### Comparing mean nearest-neighbour distance, density of states near the Fermi level and formation energy across crystals that contain phosphorus

In this section we compare 17 crystals that contain phosphorus. With LDA in SIESTA, we calculate their mean nearest-neighbour distance, density of states near the Fermi level and formation energy, which the table lists. We obtain the mean atomic mass from the formula, not from the calculations.

```
crystal,mean atomic mass (u),mean nearest-neighbour distance (Å),DOS within 0.2 eV of the Fermi level (states/eV per atom),formation energy (eV/atom)
AlB4PN4 (R3m),15.7,1.6180,0.1,-1.15
Mg2SnPF3 (P4/mmm),36.5,2.3986,0.1,-1.90
In2PN (P3m1),68.7,2.2605,0.1,-0.10
Mg2SnPI3 (P4/mmm),82.7,2.8998,0.1,-0.80
Sb2PClO (P4/nmm),65.2,2.5592,0.2,-0.78
ZrZn4As2P2 (P4/mmm),62.7,2.4305,0.2,-0.25
BaAu2AsP (I4mm),127.4,2.6325,0.2,-0.53
AlBP2 (P-3m1),24.9,2.1121,0.3,0.03
BSbP2 (P-4m2),48.6,2.1903,0.3,0.15
NbP (Pnma),61.9,2.4732,0.4,-0.98
TiGePTe2 (R3m),81.3,2.6472,0.4,-0.37
CaLiAlP2 (Pmmm),27.2,2.5227,0.5,-0.29
AlIn2P3 (P-3m1),58.3,2.6219,0.5,-0.13
MoP (Pnma),63.5,2.4395,0.5,-0.70
TlP (CsCl type),117.7,3.0281,0.6,0.51
NbPCl (R3m),53.1,2.4766,0.8,-0.83
ReMoP2Cl2 (P-6m2),69.2,2.4854,0.8,0.00
```

At 3.0281 Å, the mean nearest-neighbour distance of TlP is the largest mean nearest-neighbour distance in the table. The smallest mean nearest-neighbour distance belongs to AlB4PN4, with 1.6180 Å. The mean nearest-neighbour distance and the mean atomic mass mostly rise together: a larger mean nearest-neighbour distance usually comes with a higher mean atomic mass. The trend breaks for CaLiAlP2 and In2PN. Although the mean nearest-neighbour distance of CaLiAlP2 is larger (2.5227 Å, compared with 2.2605 Å for In2PN), the mean atomic mass of CaLiAlP2 is lower (27.2 u, compared with 68.7 u).

These calculations cannot tell whether every crystal here can actually be made. Some exist only on paper.